Calculated work function and density of states near the Fermi level of films that contain aluminium

This table gives calculated work function and density of states near the Fermi level for 9 films that contain aluminium. The calculations used revPBE and were run in GPAW. All structures had been relaxed with PBE before these calculations.

```
crystal,crystal structure,film,work function (eV),DOS within 0.2 eV of the Fermi level (states/eV per atom)
Nb4AlTe8(001),F-43m,5.6 Å,4.7,1.0
AlCu3(100),Pmmn,6.4 Å,4.6,0.4
AlFe2N3(110),–,"9 Å, Al at the surface",4.3,0.4
GaAlP2(0001),–,"13 Å, Al at the surface",4.3,0.6
Al3Cu2(0001),P-3m1,20.2 Å,4.3,0.3
Al4Ni(001),I4/m,9.7 Å,4.1,0.3
AlNi4Si3(100),–,"10 Å, Al at the surface",4.1,0.5
TaAlSiC(11-20),R3m,6.1 Å,4.0,0.4
TiAlAs(010),Fdd2,6.7 Å,3.9,0.9
```

Sorting by density of states near the Fermi level leaves the work function scattered without a visible pattern.